# Computed bulk modulus, elastic constant C11, elastic constant C44 and Poisson's ratio for crystals of space group I-4 that contain selenium

For 12 crystals of space group I-4 that contain selenium, the bulk modulus, elastic constant C11, elastic constant C44 and Poisson's ratio were calculated with PET-OMat-S in UPET 0.3.1. The results are given in the following table.

```
crystal      bulk modulus (GPa)  C11 (GPa)  C44 (GPa)  Poisson's ratio
Ga2HgSe4                   31.2      46.27      25.94            0.254
CdCuAgSiSe4                54.2      72.03      25.95            0.337
MgZnCd2Se4                 46.7      61.78      25.38            0.325
NaLaW2Se8                  30.0      47.24       8.26            0.364
Al4SeC2S                  105.7     168.08      93.11            0.242
GaCuHg2Se4                 50.1      66.33      27.62            0.329
ScGaCu2Se4                 59.5      71.65      21.26            0.373
VGaCu2Se4                  61.7      76.25      25.85            0.359
InAg2BSe4                  53.7      73.41      21.13            0.354
BeAg2SnSe4                 50.0      68.04      22.36            0.344
ZnAg2SiSe4                 51.2      69.50      22.76            0.347
ZnCu2GeSe4                 60.8      84.17      38.02            0.301
```

The highest Poisson's ratio in the table belongs to ScGaCu2Se4 (0.373). The lowest belongs to Al4SeC2S (0.242). The data indicate that elastic constant C44 and Poisson's ratio tend to move in opposite directions. A higher elastic constant C44 is mostly accompanied by a lower Poisson's ratio. This does not hold for VGaCu2Se4 and BeAg2SnSe4. The elastic constant C44 is 25.85 GPa for VGaCu2Se4 and 22.36 GPa for BeAg2SnSe4, whereas the Poisson's ratio is 0.359 for VGaCu2Se4 and 0.344 for BeAg2SnSe4, so that the Poisson's ratio of VGaCu2Se4 is higher. A second exception is given by CdCuAgSiSe4 and MgZnCd2Se4. Of the two, the higher elastic constant C44 belongs to CdCuAgSiSe4 (25.95 GPa, against 25.38 GPa for MgZnCd2Se4), while its Poisson's ratio of 0.337 is nonetheless higher than the 0.325 of MgZnCd2Se4. A close match in elastic constant C44 does not imply a close match in Poisson's ratio. The elastic constant C44 of Ga2HgSe4 is 25.94 GPa and that of CdCuAgSiSe4 is 25.95 GPa, while the corresponding Poisson's ratios are 0.254 and 0.337.